Given below: surface energy and mean nearest-neighbour distance of 15 films with (11-20) faces. All values were calculated with PBEsol, using VASP.

```
crystal	crystal structure	film	surface energy (J/m²)	mean nearest-neighbour distance (Å)
CaMgSi(11-20)	P-6m2	9.1 Å	0.95	2.7848
TaInSe2(11-20)	P-6m2	10.2 Å	0.91	2.6333
HgSe(11-20)	wurtzite	8.7 Å	0.16	2.5908
CuSn(11-20)	NiAs type	6.2 Å	1.02	2.5718
Re(11-20)	hcp	9.6 Å	3.46	2.5679
MgCdAsCl(11-20)	P3m1	8.8 Å	0.21	2.5145
Zn4CdTe2Se3(11-20)	R3m	6.2 Å	0.30	2.4794
Mg2ZnS3(11-20)	P-3m1	5.4 Å	1.04	2.4657
MgZn2Se3(11-20)	P3m1	4.1 Å	0.35	2.3881
NiTeSe(11-20)	P3m1	3.7 Å	0.55	2.3419
Zn2SeS(11-20)	P3m1	7.8 Å	0.38	2.3032
Zn4CdS5(11-20)	R3m	3.8 Å	0.38	2.2606
TaVC(11-20)	P3m1	4.5 Å	3.61	2.0090
AlGaAsN(11-20)	R3m	3.6 Å	0.27	1.9716
SiC7(11-20)	P3m1	5.3 Å	0.91	1.4349
```

The surface energy does not follow the mean nearest-neighbour distance in any clear way. Range of the surface energy: from 0.16 J/m² for HgSe(11-20) to 3.61 J/m² for TaVC(11-20). The mean nearest-neighbour distance of CuSn(11-20), 2.5718 Å, is close to that of Re(11-20), 2.5679 Å. Their surface energies, 1.02 J/m² and 3.46 J/m², are not.